# Calculated density of states near the Fermi level, density and mean nearest-neighbour distance of crystals of space group P-6m2 that contain silver

The following table gives calculated values for the density of states near the Fermi level, density and mean nearest-neighbour distance of 11 crystals of space group P-6m2 that contain silver. The calculations were carried out in the unnamed plane-wave code with r2SCAN.

| crystal | DOS within 0.2 eV of the Fermi level (states/eV per atom) | density (g/cm³) | mean nearest-neighbour distance (Å) |
|---|---|---|---|
| InCu2Ag | 0.33 | 8.188 | 2.533 |
| Cu2AgSb | 0.44 | 8.307 | 2.552 |
| Al2CuAg | 0.22 | 6.296 | 2.620 |
| Ag3Ir | 0.64 | 13.194 | 2.784 |
| Cu3Ag3Sn2 | 0.25 | 9.418 | 2.790 |
| Ag3Rh | 0.62 | 10.892 | 2.807 |
| Ag6RhIr | 0.78 | 11.941 | 2.825 |
| AgAu2Pt | 0.34 | 17.236 | 2.841 |
| Y6ZnAg | 0.96 | 5.372 | 3.260 |
| LiY6Ag | 1.26 | 4.690 | 3.340 |
| CaY6Ag | 1.79 | 4.527 | 3.480 |

Broadly speaking, the mean nearest-neighbour distance increases with the density of states near the Fermi level in this set, so that a higher density of states near the Fermi level generally means a larger mean nearest-neighbour distance. The trend does not hold for Cu2AgSb and Cu3Ag3Sn2. Although the density of states near the Fermi level of Cu2AgSb is higher (0.44 states/eV per atom compared with 0.25 states/eV per atom), its mean nearest-neighbour distance of 2.552 Å is smaller than the 2.790 Å of Cu3Ag3Sn2. The density of states near the Fermi level ranges from 0.22 states/eV per atom for Al2CuAg to 1.79 states/eV per atom for CaY6Ag.